## Calculated maximum atomic spin moment and density of states near the Fermi level of crystals that contain manganese

Values of maximum atomic spin moment and density of states near the Fermi level are given for 9 crystals that contain manganese. They were obtained from PBEsol calculations run in FLEUR. The mean atomic mass is fixed by the formula and does not depend on the calculations.

| crystal | structure | mean atomic mass (u) | max. spin moment of an atom (μB) | DOS within 0.2 eV of the Fermi level (states/eV per atom) |
|---|---|---|---|---|
| V2MnCo | P4/mmm | 54 | 1.1 | 0.86 |
| MnFe2CoB2 | Cm | 41 | 1.8 | 0.71 |
| YMnSi | P4/nmm | 57 | 2.0 | 0.80 |
| Mn2CoSb | F-43m | 73 | 2.9 | 0.79 |
| MnS | NiAs type | 43 | 2.9 | 0.38 |
| MnCoTeSe | P3m1 | 80 | 3.4 | 0.83 |
| MnHg | CsCl type | 128 | 3.7 | 0.92 |
| MnCuPd2 | Heusler | 83 | 3.8 | 0.27 |
| SmMn2Si2 | I4/mmm | 63 | 5.4 | 2.18 |

Of the crystals listed, SmMn2Si2 has the largest maximum atomic spin moment (5.4 μB) and V2MnCo the smallest (1.1 μB). A higher mean atomic mass mostly goes with a larger maximum atomic spin moment in these crystals. Counter to this, MnCoTeSe combines a higher mean atomic mass than SmMn2Si2 (80 u against 63 u) with a smaller maximum atomic spin moment (3.4 μB against 5.4 μB). The 4 crystals that contain cobalt have a mean maximum atomic spin moment of 2.3 μB, the remaining ones 3.6 μB.